A table of Debye temperature and shear modulus for crystals of space group P3m1 that contain carbon

The Debye temperature and shear modulus of 9 crystals of space group P3m1 that contain carbon fill the table below. None of these numbers is measured. The unnamed code computes them all with PBEsol. Such calculations cannot tell whether all of these crystals can be made. A few of them exist only on paper.

| crystal | elastic Debye temperature (K) | shear modulus (GPa) |
|---|---|---|
| Hf2NbC2N | 591.2 | 192 |
| Ta2Nb2CN3 | 637.4 | 210 |
| ZrWC | 340.7 | 68 |
| TiNb2SiC4 | 447.6 | 49 |
| TiTaCN | 606.5 | 163 |
| AlWC2 | 414.2 | 64 |
| V2WCN2 | 819.2 | 268 |
| SiPbC2 | 476.1 | 93 |
| ZrHf3Al2C2 | 449.5 | 108 |

The highest shear modulus belongs to V2WCN2 (268 GPa) and the lowest to TiNb2SiC4 (49 GPa). Crystals with a higher shear modulus mostly have a higher Debye temperature as well. Compare ZrWC with TiNb2SiC4. The shear modulus is higher for ZrWC, 68 GPa against 49 GPa, and still the Debye temperature of ZrWC is lower: 340.7 K against 447.6 K. The 4 crystals that contain nitrogen have a mean shear modulus of 208 GPa, while the others average 76 GPa.